Listed below are the minimum optical phonon frequency and formation energy of 15 crystals that contain nitrogen. All values were calculated with PET-MAD-S 1.6 using UPET.

| crystal | min. optical phonon at Γ (cm⁻¹) | formation energy (eV/atom) |
|---|---|---|
| ZrHf4N5 (I4/mmm) | 73.71 | -1.9241 |
| B2PN (R3m) | 309.22 | -0.3341 |
| Ga2AsN3 (R3) | -315.59 | 0.0349 |
| B5Sb2AsN2 (C2) | 91.25 | 0.3251 |
| Zr2Nb2CN (P4mm) | 115.14 | -0.7323 |
| NbGaN2 (P3m1) | 128.85 | -0.6460 |
| NbRuN2 (P-3m1) | -169.06 | -0.1860 |
| La2MoGeN4 (P-6m2) | -38.26 | -0.4781 |
| YSc2Al3N6 (Cm) | -59.08 | -1.6015 |
| Al6SbAs3N2 (P3m1) | 44.77 | -0.4285 |
| Zn2SiGeN4 (Pc) | 137.18 | -0.6847 |
| YGa2B3N6 (P3m1) | -48.60 | -0.4989 |
| Y4GaN5 (R3m) | 48.07 | -1.3935 |
| GaIn2Sb3N6 (Cm) | 52.50 | 0.2218 |
| Y3ScAl2N6 (Pmmm) | -321.04 | -1.5083 |

The formation energy ranges from -1.9241 eV/atom for ZrHf4N5 to 0.3251 eV/atom for B5Sb2AsN2. No clear relation between the minimum optical phonon frequency and the formation energy is seen in this table.

Ga2AsN3 and Y3ScAl2N6 have nearly the same minimum optical phonon frequency (-315.59 cm⁻¹ and -321.04 cm⁻¹), but their formation energy differs clearly (0.0349 eV/atom and -1.5083 eV/atom). Crystals that contain antimony, 3 in number, have a mean formation energy of 0.0395 eV/atom. For the others the mean is -0.8294 eV/atom.

The phonon frequencies are tabulated with imaginary values written as negative numbers. If such a value appears, the structure cannot be regarded as stable in this form.